# Calculated effective hole mass and lattice parameter a of crystals of space group Cmmm that contain oxygen

This table gives effective hole mass and lattice parameter a for 6 crystals of space group Cmmm that contain oxygen. None of these values are measured. They come from PBEsol+U calculations carried out in SIESTA 5.4.2.

| crystal | hole mass (mₑ) | a (Å) |
|---|---|---|
| HfSiO4 | 1.646 | 6.33 |
| SnSiO4 | 1.401 | 6.29 |
| TiSiO4 | 1.618 | 6.23 |
| SiGeO4 | 1.256 | 6.08 |
| ZrTi2Pb3O9 | 0.462 | 5.67 |
| Ti2SnPb3O9 | 0.504 | 5.65 |

The effective hole mass and the lattice parameter a tend to go together in this table: a larger effective hole mass usually comes with a larger lattice parameter a. TiSiO4 and SnSiO4 go against this trend. TiSiO4 has the larger effective hole mass of the two (1.618 mₑ against 1.401 mₑ), yet its lattice parameter a (6.23 Å) is smaller than that of SnSiO4 (6.29 Å). Of the crystals in the table, 3 contain titanium. Their mean lattice parameter a is 5.85 Å, while the others average 6.23 Å.